The table lists elastic constant C13 and mean nearest-neighbour distance for 17 crystals that contain lead. All values were calculated with MACE-MPA-0 in MACE.

```
crystal      structure  C13 (GPa)  mean nearest-neighbour distance (Å)
Sn2Pb2Te3Se     P4/mmm         12                                3.155
ZnPb3S4           R-3m         47                                2.860
GeSnPb2          P-4m2         25                                2.815
ZnPbSe2           R-3m         44                                2.814
Ge2Sn5Pb3          R3m         26                                2.802
Si6SnPb          P-42m         53                                2.463
Ti3Co3Si2Pb      P-62m        135                                2.394
ZrSnPb2O6       P4/mmm         93                                2.238
SrSn2PbO6       P4/mmm         80                                2.221
HfPbO3          P4/mbm        111                                2.213
Ba2TiPbO6         P4mm         67                                2.171
ZnPbBi2O6           R3         40                                2.157
TiTaPb2O6       P4/mmm        105                                2.153
TiRuPb2O6       P4/mmm        134                                2.144
Ti2SnPbO6       P4/mmm        126                                2.138
HfRu2PbO6       P4/mmm        158                                2.107
Li2PbSb2O7      I4/mmm         70                                2.066
```

The mean nearest-neighbour distance mostly runs against the elastic constant C13. A higher elastic constant C13 tends to mean a smaller mean nearest-neighbour distance. Ti3Co3Si2Pb goes against this: its elastic constant C13 is higher than that of Li2PbSb2O7 (135 GPa against 70 GPa), yet its mean nearest-neighbour distance is larger (2.394 Å against 2.066 Å). The mean nearest-neighbour distance of Sn2Pb2Te3Se is 3.155 Å, the largest here. The mean nearest-neighbour distance of Li2PbSb2O7 is 2.066 Å, the smallest here.